Using FLEUR with LDA, we obtained the densities of states near the Fermi level of 9 crystals that contain silicon, listed in the table below. Before these calculations, all structures were relaxed with a different method, PBEsol. The mean atomic mass column is computed from the chemical formula alone.

```json
[
  {"crystal": "MnSi", "structure": "CsCl type", "mean atomic mass (u)": 41.5, "DOS within 0.2 eV of the Fermi level (states/eV per atom)": 1.0},
  {"crystal": "Ni2Si", "structure": "antifluorite", "mean atomic mass (u)": 48.5, "DOS within 0.2 eV of the Fermi level (states/eV per atom)": 0.7},
  {"crystal": "HfTi3Si4", "structure": "Pmmm", "mean atomic mass (u)": 54.3, "DOS within 0.2 eV of the Fermi level (states/eV per atom)": 0.5},
  {"crystal": "ZrTi2TaSi4", "structure": "Cmmm", "mean atomic mass (u)": 60.0, "DOS within 0.2 eV of the Fermi level (states/eV per atom)": 0.6},
  {"crystal": "YRu3Si2", "structure": "P6/mmm", "mean atomic mass (u)": 74.7, "DOS within 0.2 eV of the Fermi level (states/eV per atom)": 0.9},
  {"crystal": "NiPtSiGe", "structure": "Pmn2_1", "mean atomic mass (u)": 88.6, "DOS within 0.2 eV of the Fermi level (states/eV per atom)": 0.3},
  {"crystal": "Pd3PtSi2Ge2", "structure": "Pm", "mean atomic mass (u)": 89.5, "DOS within 0.2 eV of the Fermi level (states/eV per atom)": 0.3},
  {"crystal": "FePt3Si4", "structure": "R3", "mean atomic mass (u)": 94.2, "DOS within 0.2 eV of the Fermi level (states/eV per atom)": 0.4},
  {"crystal": "SiPbSb2", "structure": "R3m", "mean atomic mass (u)": 119.7, "DOS within 0.2 eV of the Fermi level (states/eV per atom)": 0.4}
]
```

Among the 3 crystals that contain platinum, the density of states near the Fermi level averages 0.3 states/eV per atom. Outside this group the average is 0.7 states/eV per atom. In most pairs of crystals, the one with the higher mean atomic mass has the lower density of states near the Fermi level.

Compare YRu3Si2 and HfTi3Si4: the mean atomic mass is 74.7 u for YRu3Si2 and 54.3 u for HfTi3Si4, while the density of states near the Fermi level is 0.9 states/eV per atom and 0.5 states/eV per atom. Against the tendency, the density of states near the Fermi level of YRu3Si2 is higher. A further exception is FePt3Si4: its mean atomic mass of 94.2 u is higher than the 88.6 u of NiPtSiGe, yet its density of states near the Fermi level (0.4 states/eV per atom) is higher than that of NiPtSiGe (0.3 states/eV per atom).